Each row gives the outward shift of the neighbours, maximum shift of a host atom and maximum gap near the Fermi level of one of 6 point defects in crystals that contain phosphorus, as calculated with r2SCAN in the unnamed plane-wave code.

\begin{tabular}{lrrrrr}
\hline
crystal & crystal structure & defect & mean outward shift of neighbours (Å) & max. shift of a host atom (Å) & max. gap near the Fermi level (eV) \\
\hline
Al2Ga4As3P3 & P1 & P-on-Ga antisite (site 2 of 4), cell of 36 atoms & 0.059 & 0.102 & 0.436 \\
Ga4SbAsP2 & I-4 & Ga-on-As antisite, cell of 40 atoms & -0.010 & 0.154 & 0.833 \\
Ga5As4P & Imm2 & P-on-As antisite (site 2 of 2), cell of 30 atoms & -0.063 & 0.066 & 1.225 \\
BP & zinc blende & B-on-P antisite, cell of 54 atoms & -0.127 & 0.127 & 1.209 \\
InP & zinc blende & P vacancy, cell of 31 atoms & -0.219 & 0.219 & 1.046 \\
Al5As2P3 & I-4m2 & As vacancy, cell of 49 atoms & -0.269 & 0.379 & 0.687 \\
\hline
\end{tabular}

Of all entries, the As vacancy in Al5As2P3 has the largest maximum shift of a host atom, at 0.379 Å, and the P-on-As antisite in Ga5As4P the smallest, at 0.066 Å. The tendency is clear but not strict: a larger outward shift of the neighbours usually means a smaller maximum shift of a host atom. An exception: the P-on-Ga antisite in Al2Ga4As3P3, with outward shift of the neighbours 0.059 Å, has a maximum shift of a host atom of 0.102 Å, while the P-on-As antisite in Ga5As4P, with outward shift of the neighbours -0.063 Å, has 0.066 Å. So the P-on-Ga antisite in Al2Ga4As3P3 has the larger outward shift of the neighbours, but its maximum shift of a host atom is larger. The mean maximum shift of a host atom is 0.107 Å among the 3 crystals that contain gallium and 0.242 Å among the rest.